The table lists 7 films that contain oxygen with their minimum direct gap and electron affinity. All values come from vdW-DF2 calculations run in SIESTA 5.4.2. Before these calculations, the crystal structures had been relaxed. The method for that was PBE.

| crystal | crystal structure | film | minimum direct gap (eV) | electron affinity (eV) |
|---|---|---|---|---|
| KCaCO3F(11-20) | P-6m2 | 10.3 Å | 3.9 | 1.970 |
| BaSeO4(100) | Pnma | 13.7 Å | 3.4 | 2.430 |
| LiNbO3(10-11) | R-3 | 17.3 Å | 3.6 | 4.068 |
| MgTi2O5(001) | Cmcm | 15.2 Å | 2.5 | 4.137 |
| SiGeO4(110) | C222_1 | 15.2 Å | 3.9 | 4.659 |
| TiGeO4(010) | Cmmm | 6.5 Å | 1.7 | 6.374 |
| GeSnO4(010) | Cmmm | 13.3 Å | 0.7 | 7.024 |

- Now compare the minimum direct gap with the electron affinity. Crystals whose minimum direct gap is larger mostly have a smaller electron affinity. This is a tendency, not a strict rule.
- Compare SiGeO4(110) with BaSeO4(100). The minimum direct gap is 3.9 eV for SiGeO4(110) and 3.4 eV for BaSeO4(100). The electron affinity is 4.659 eV for SiGeO4(110) and 2.430 eV for BaSeO4(100). So here the trend breaks, since the electron affinity of SiGeO4(110) is larger.
- 3 of the crystals contain germanium. Their average minimum direct gap comes to 2.1 eV. The other crystals average 3.4 eV.